## Calculated band gap, ionisation energy and electron affinity of films that contain nitrogen

The table lists the band gap, ionisation energy and electron affinity of 11 films that contain nitrogen, calculated with HSE06@PBE in GPAW. The geometry of each crystal was taken from a previous relaxation with r2SCAN.

| crystal | crystal structure | film | band gap (eV) | ionisation energy (eV) | electron affinity (eV) |
|---|---|---|---|---|---|
| NaCNO(11-20) | R3m | 3.5 Å | 6.22 | 7.6 | 1.41 |
| KCSN(010) | Pbcm | 6.6 Å | 5.45 | 6.9 | 1.41 |
| Ge2SnN4(010) | P2_1/m | 8.0 Å | 1.26 | 6.6 | 5.32 |
| AlN(10-10) | wurtzite | 8.1 Å | 3.84 | 6.5 | 2.67 |
| CsCSN(100) | Pnma | 7.9 Å | 5.04 | 6.2 | 1.13 |
| GaBN2(11-20) | P3m1 | 8.6 Å | 3.31 | 6.0 | 2.68 |
| YGaIn2N4(010) | Cm | 7.1 Å | 1.87 | 5.2 | 3.38 |
| GeSnN2(010) | Ima2 | 11.5 Å | 1.21 | 4.7 | 3.47 |
| NaTaN2(11-20) | R-3m | 4.7 Å | 1.73 | 4.3 | 2.59 |
| Li4HN(110) | I4_1/a | 6.8 Å | 2.73 | 4.1 | 1.39 |
| YN(001) | rock salt | 22.1 Å | 1.31 | 3.9 | 2.64 |

No crystal in the table has a band gap above that of NaCNO(11-20), which is 6.22 eV, and none has one below that of GeSnN2(010), which is 1.21 eV. There is a general trend in the table. When the band gap is larger, the electron affinity is in most cases smaller.

The trend does not hold for GaBN2(11-20) and NaTaN2(11-20). Although GaBN2(11-20) has the larger band gap, 3.31 eV compared with 1.73 eV, its electron affinity of 2.68 eV is larger than that of NaTaN2(11-20), 2.59 eV. The 3 crystals that contain carbon have a mean band gap of 5.57 eV. For the others, the mean is 2.16 eV.